**Point defects in crystals that contain sulfur: maximum atomic spin moment and gap between filled and empty levels**

Calculations with LDA, performed in SIESTA, provide the maximum atomic spin moment and gap between filled and empty levels of 7 point defects in crystals that contain sulfur, which are shown in the table. Before these calculations, the structures had been relaxed with PBEsol.

| crystal | crystal structure | defect | max. spin moment of an atom (μB) | gap between filled and empty levels (eV) |
|---|---|---|---|---|
| PbSO3 | P2_1/m | Ga-doped, cell of 30 atoms | 0.531 | 0.435 |
| MnZnS2 | P3m1 | Sn-doped, cell of 36 atoms | 4.447 | 0.236 |
| Al2SeS | – | 4.17% Cd, sheet | 0.233 | 0.217 |
| Sr2SnS4 | Ama2 | 6.25% Cl | 0.303 | 0.057 |
| MnS | R-3m | Fe-doped, cell of 28 atoms | 4.104 | 0.000 |
| CaS | rock salt | 12.5% P | 0.561 | 0.000 |
| Zn3Cd3SeS5 | P3m1 | Cd vacancy (site 1 of 3), cell of 35 atoms | 0.001 | 0.000 |

No clear connection between the gap between filled and empty levels and the maximum atomic spin moment can be seen among these crystals.